Calculations with PBE in VASP provided the maximum atomic spin moments of the 12 crystals that contain manganese in the table. Prior to these calculations, the crystal structures were relaxed with PBEsol. Unlike the other columns, the mean atomic mass was derived from the formula.

| crystal | mean atomic mass (u) | max. spin moment of an atom (μB) |
|---|---|---|
| LaMn4Zn8 (I4/mmm) | 68 | 2.669 |
| BaMnSb2 (I4/mmm) | 109 | 3.618 |
| MnCoSn (P6_3/mmc) | 78 | 2.946 |
| MnCuO2 (C2/m) | 38 | 3.641 |
| MnFe2Ni5Pt4 (Pmmm) | 103 | 3.552 |
| Ba2Mn3As2O2 (I4/mmm) | 69 | 3.386 |
| Mn2NiPdSb2 (P-62m) | 86 | 3.525 |
| MnFeNiPt (Pmmm) | 91 | 2.720 |
| MnPb2S3 (C2/m) | 94 | 4.204 |
| MnInO3 (Pnma) | 44 | 3.657 |
| MnW (P4/mmm) | 119 | 0.794 |
| MnPtSe2 (Pmma) | 102 | 3.266 |

Within this table, the maximum atomic spin moment cannot be inferred from the mean atomic mass. The two show no clear trend. Of the crystals in the table, MnPb2S3 has the largest maximum atomic spin moment (4.204 μB) and MnW the smallest maximum atomic spin moment (0.794 μB).